### Calculated shear modulus and mean nearest-neighbour distance for crystals of space group Cm

Calculations with SevenNet-l3i5+D3(BJ) in SevenNet 0.13.0 gave the shear modulus and mean nearest-neighbour distance of 19 crystals of space group Cm shown in the table.

| crystal | shear modulus (GPa) | mean nearest-neighbour distance (Å) |
|---|---|---|
| AlGa4InN6 | 86 | 1.94 |
| ScTaNbAlO8 | 55 | 1.91 |
| AlGaIn2O6 | 50 | 1.96 |
| Y2SiGeO7 | 50 | 1.79 |
| Sc2TaNbO8 | 48 | 1.94 |
| HfZn2SnO6 | 45 | 1.97 |
| AlGa2InO6 | 44 | 1.89 |
| AlGa2As3N6 | 40 | 1.88 |
| SnSiO3 | 37 | 1.80 |
| AlIn4As4P | 25 | 2.55 |
| Hf2SnSe4S2 | 19 | 2.61 |
| Sb6Te6Se2S | 16 | 2.92 |
| Mg7ZnTeSeS6 | 16 | 2.44 |
| Mg3Zn2CdTe6 | 13 | 2.72 |
| GaIn5Se6 | 12 | 2.61 |
| Ga3In3Se4S2 | 12 | 2.50 |
| Mg4ZnCdTe6 | 12 | 2.74 |
| GaIn2Se2S | 11 | 2.52 |
| Ga3In5Te3Se5 | 10 | 2.61 |

- The largest value of mean nearest-neighbour distance belongs to Sb6Te6Se2S (2.92 Å), the smallest to Y2SiGeO7 (1.79 Å).
- A larger mean nearest-neighbour distance mostly goes with a lower shear modulus.
- AlGaIn2O6 departs from the tendency relative to SnSiO3: mean nearest-neighbour distance 1.96 Å against 1.80 Å, shear modulus 50 GPa against 37 GPa. Its shear modulus is thus higher although its mean nearest-neighbour distance is larger.